The table below collects the volume per atom and density for 18 crystals that contain bismuth, computed with PBE in Quantum ESPRESSO. Mean atomic mass is different: there is no calculation behind it, just the chemical formula.

| crystal | volume per atom (Å³) | density (g/cm³) | mean atomic mass (u) |
|---|---|---|---|
| NiBi (NiAs type) | 19.863 | 11.2 | 133.84 |
| GaInBiAs (Pmm2) | 31.414 | 6.2 | 117.11 |
| BiSb (rock salt) | 32.559 | 8.4 | 165.37 |
| Bi2SbTe2S (P-3m1) | 30.135 | 7.6 | 137.83 |
| AlBiO3 (I4/mcm) | 11.040 | 8.5 | 56.79 |
| AlBiO3 (R-3c) | 11.093 | 8.5 | 56.79 |
| GaGeBiS4 (I-4m2) | 22.448 | 5.1 | 68.51 |
| Ag3Bi (Cu3Au type) | 21.071 | 10.5 | 133.15 |
| NaBiO2 (P4mm) | 16.711 | 6.6 | 65.99 |
| CsBi2 (cubic Laves) | 39.655 | 7.7 | 183.62 |
| CdBi2S4 (I-42d) | 27.029 | 5.8 | 94.09 |
| Cr2BiSbO6 (R3) | 12.854 | 6.9 | 53.07 |
| K4BiAsO5 (Amm2) | 22.539 | 3.5 | 47.30 |
| Na2Sr6BiSbO12 (R-3) | 15.410 | 5.4 | 49.75 |
| NaBiP2Se6 (P2_1) | 26.822 | 4.8 | 76.77 |
| GeBi2Te3Se (Imm2) | 34.445 | 6.6 | 136.05 |
| TaPb2BiO6 (P4/mmm) | 15.710 | 9.5 | 90.03 |
| AgBiS (Pnma) | 29.271 | 6.6 | 116.30 |

Nothing in the table has a volume per atom above that of CsBi2, 39.655 Å³, or below that of AlBiO3 (I4/mcm), 11.040 Å³. There's a trend here: go to a higher mean atomic mass and the volume per atom tends to be larger too. Not every pair fits. With 90.03 u, TaPb2BiO6 has a higher mean atomic mass than K4BiAsO5 (47.30 u), and still its volume per atom of 15.710 Å³ is smaller than that of K4BiAsO5, 22.539 Å³.